## Computed defect formation energy, maximum shift of a host atom and outward shift of the neighbours for point defects in crystals that contain magnesium

Listed below are 7 point defects in crystals that contain magnesium with their defect formation energy, maximum shift of a host atom and outward shift of the neighbours, each worked out in UPET with PET-MAD-S 1.6+D3(BJ).

```
crystal	crystal structure	defect	defect formation energy (eV)	max. shift of a host atom (Å)	mean outward shift of neighbours (Å)
MgMoH2O5	P-1	Mo vacancy, cell of 35 atoms	11.86	1.66	-0.711
MgSc2S4	spinel	S vacancy, cell of 27 atoms	4.95	0.41	-0.048
Mg3Zn2S5	I4/mmm	S vacancy (next to 5 Mg and 1 Zn), cell of 49 atoms	3.59	0.25	0.230
MgZn6Te7	R3m	Zn vacancy (site 5 of 6), cell of 41 atoms	2.53	0.20	-0.148
MgGaInTe4	I-4	In-on-Ga antisite, cell of 35 atoms	-0.08	0.15	0.150
Mg2ZrTiS6	R3	Mg-on-Zr antisite, cell of 40 atoms	3.64	0.15	0.008
Mg2Zn3S5	R3m	Mg-on-Zn antisite (site 3 of 3), cell of 30 atoms	-1.32	0.08	0.075
```

The defect formation energy ranges from -1.32 eV for the Mg-on-Zn antisite in Mg2Zn3S5 up to 11.86 eV for the Mo vacancy in MgMoH2O5. On the whole, crystals with a higher defect formation energy also have a larger maximum shift of a host atom, though not every pair follows this. The Mg-on-Zr antisite in Mg2ZrTiS6 goes against this: its defect formation energy is higher than that of the Zn vacancy in MgZn6Te7 (3.64 eV against 2.53 eV), yet its maximum shift of a host atom is smaller (0.15 Å against 0.20 Å). The defects are neutral, and their energies are given for atoms exchanged with the pure elements.